### Films with (10-10) faces and their mean nearest-neighbour distance and surface energy

This covers 11 films with (10-10) faces. For each one the table gives mean nearest-neighbour distance and surface energy, calculated with PET-MAD-S 1.6 in UPET.

```
crystal	crystal structure	film	mean nearest-neighbour distance (Å)	surface energy (J/m²)
Ru2B3(10-10)	P6_3/mmc	5.0 Å	1.9693	2.85
NbC(10-10)	NiAs type	21.6 Å	2.2309	2.80
RbC8(10-10)	P6/mmm	17.2 Å	1.6133	2.60
TiMoN2(10-10)	P-3m1	7.4 Å	2.0744	2.13
GaN(10-10)	wurtzite	11.0 Å	1.8911	1.85
AlAg(10-10)	R-3m	4.2 Å	2.6676	1.03
La3ScIn2(10-10)	P-3m1	19.2 Å	3.2167	0.96
NiCuSb2(10-10)	P-3m1	14.0 Å	2.5345	0.78
IrTe2(10-10)	CdI2 type	13.6 Å	2.6240	0.68
Ga3As2P(10-10)	P6_3mc	6.8 Å	2.3633	0.62
CdTe(10-10)	wurtzite	8.1 Å	2.7658	0.24
```

Crystals with a larger mean nearest-neighbour distance mostly have a lower surface energy. It's a tendency, not a rule. GaN(10-10) and NbC(10-10) are a counterexample. With 2.2309 Å against 1.8911 Å, NbC(10-10) has the larger mean nearest-neighbour distance. But its surface energy is higher: 2.80 J/m², against 1.85 J/m² for GaN(10-10). Another case is AlAg(10-10) against Ga3As2P(10-10). With 2.6676 Å against 2.3633 Å, AlAg(10-10) has the larger mean nearest-neighbour distance. Even so, its surface energy is higher: 1.03 J/m² for AlAg(10-10) and 0.62 J/m² for Ga3As2P(10-10).